**Calculated static permittivity, lattice parameter c, refractive index and band gap for crystals of space group P2_1/m**

The table lists static permittivity, lattice parameter c, refractive index and band gap for 6 crystals of space group P2_1/m, all calculated at the PBEsol level with VASP 6.6.1.

```
crystal  static relative permittivity  c (Å)  long-wavelength refractive index  band gap (eV)
CsClO3                              5  7.527                              1.52          5.498
LaAlO3                             15  6.743                              1.93          4.339
SrSO3                               9  6.265                              1.79          4.333
LaYO3                              21  6.618                              2.17          3.940
BaSeO3                             11  6.792                              1.88          3.715
LaCN2Cl                            14  7.464                              2.21          3.320
```

Between CsClO3 (1.52) and LaCN2Cl (2.21) lies the whole spread of refractive index in this table. Broadly, where the static permittivity is higher, the refractive index is higher too. Not every pair fits. LaAlO3 has 15 for the static permittivity and LaCN2Cl has 14, but the refractive index of LaAlO3 (1.93) is lower than that of LaCN2Cl (2.21).